The table below lists the formation energy and mean nearest-neighbour distance of 19 crystals that contain carbon, calculated with PBE in SIESTA. The mean atomic mass in the table is not a calculated result but follows directly from the chemical formula.

| crystal | structure | formation energy (eV/atom) | mean nearest-neighbour distance (Å) | mean atomic mass (u) |
|---|---|---|---|---|
| Si7C5 | Cm | 0.4755 | 1.798 | 21.4 |
| Si2C | Imma | 0.4374 | 1.837 | 22.7 |
| YNi2B2C | I4/mmm | -0.5554 | 1.868 | 40.0 |
| NbSiC2 | P6_3mc | 0.1052 | 1.976 | 36.3 |
| Si5GeSnC5 | Cm | 0.2914 | 1.979 | 32.7 |
| Ge4SnC3 | P3m1 | 0.7213 | 2.013 | 55.7 |
| TiC | zinc blende | -0.2442 | 2.050 | 29.9 |
| Ti8CN3 | C222 | -1.2658 | 2.069 | 36.4 |
| TiC | P6_3/mmc | -0.6754 | 2.088 | 29.9 |
| Ti3CN | R-3 | -1.2092 | 2.100 | 33.9 |
| Ti2CrWC4 | R-3m | -0.4647 | 2.128 | 47.5 |
| Ti5VC6 | C2/m | -0.8808 | 2.139 | 30.2 |
| Ta2CS | Amm2 | -0.3461 | 2.190 | 101.5 |
| SnC | wurtzite | 0.8268 | 2.217 | 65.4 |
| Ti4Ge3C | Pm | -0.2263 | 2.232 | 52.7 |
| Zr3HfC2N2 | Cm | -1.5205 | 2.310 | 63.0 |
| Ta5Al2C3 | R-3m | -0.6090 | 2.328 | 99.5 |
| HfNbAlC | P-3m1 | -0.6553 | 2.396 | 77.6 |
| HfNbAlC | P-6m2 | -0.6690 | 2.404 | 77.6 |

The crystals HfNbAlC (P-6m2) and Si7C5 mark the two ends of the range in mean nearest-neighbour distance, with 2.404 Å and 1.798 Å, respectively. As a rule, though not without exceptions, a larger mean nearest-neighbour distance is accompanied by a higher mean atomic mass. A counterexample is provided by TiC (P6_3/mmc) and YNi2B2C. The former has the larger mean nearest-neighbour distance, 2.088 Å as opposed to 1.868 Å, but the lower mean atomic mass, 29.9 u as opposed to 40.0 u. With a mean nearest-neighbour distance of 2.310 Å, Zr3HfC2N2 is nearly matched by Ta5Al2C3 (2.328 Å) in this respect, yet the mean atomic mass differs markedly, being 63.0 u for Zr3HfC2N2 and 99.5 u for Ta5Al2C3.